Longitudinal speed of sound and density of crystals of four elements

For 7 crystals of four elements I have computed the longitudinal speed of sound and density with MACE-MPA-0, using MACE 0.3.16. The results are collected in the table below. Unlike the other columns, the mean atomic mass requires no calculation of the kind described here, since it is fixed by the formula.

| crystal | structure | mean atomic mass (u) | longitudinal speed of sound (km/s) | density (g/cm³) |
|---|---|---|---|---|
| ScAl2InN4 | P2/m | 33.7 | 8.405 | 5.405 |
| Y3Sc2AlN6 | Cm | 39.0 | 7.574 | 5.036 |
| Sc2B2S5O | C2 | 28.8 | 6.151 | 2.779 |
| LuGa2InO6 | Cm | 52.5 | 5.289 | 7.019 |
| CoNiSiGe | Pmmm | 54.6 | 5.183 | 7.769 |
| Mg2ZnCdSe4 | I-42m | 67.8 | 4.099 | 4.175 |
| TaNbTl6Se8 | P-43m | 133.2 | 2.095 | 7.108 |

A higher mean atomic mass goes, in most cases, with a lower longitudinal speed of sound. I note an exception in ScAl2InN4 and Sc2B2S5O. Although ScAl2InN4 has a higher mean atomic mass (33.7 u) than Sc2B2S5O (28.8 u), its longitudinal speed of sound of 8.405 km/s is higher than the 6.151 km/s found for Sc2B2S5O. The mean longitudinal speed of sound is 7.377 km/s for the 3 crystals that contain scandium and 4.167 km/s for all the others.